This table gives electronic permittivity, mean nearest-neighbour distance and static permittivity for 10 crystals that contain aluminium. The values are not measured. They were calculated with r2SCAN, using the unnamed plane-wave code.

```
crystal,structure,electronic relative permittivity,mean nearest-neighbour distance (Å),static relative permittivity
Al3GaO6,R-3,3.2,1.86,10
YAl3O6,R3,3.5,1.90,13
AlGa2N3,Imm2,5.0,1.91,9
AlAg2BS4,I-4,6.1,2.14,8
BeAl2SiAs4,I-42m,8.9,2.34,11
Al5GaP6,Pmm2,7.6,2.37,10
AlGa3AsP3,Cm,9.2,2.37,11
Al2GaInAsP3,Cm,8.7,2.41,11
AlAgSiTe3Se,P1,7.9,2.48,10
Al3SbAs2,I-4m2,9.0,2.51,11
```

The table shows a tendency for the electronic permittivity to increase with the mean nearest-neighbour distance. Some crystals do not fit this tendency. The tendency does not hold for AlAgSiTe3Se and AlGa3AsP3. For AlAgSiTe3Se, the mean nearest-neighbour distance is 2.48 Å and the electronic permittivity is 7.9. For AlGa3AsP3, they are 2.37 Å and 9.2. So AlAgSiTe3Se has the larger mean nearest-neighbour distance but the lower electronic permittivity. Of all crystals in the table, Al3SbAs2 has the largest mean nearest-neighbour distance and Al3GaO6 the smallest.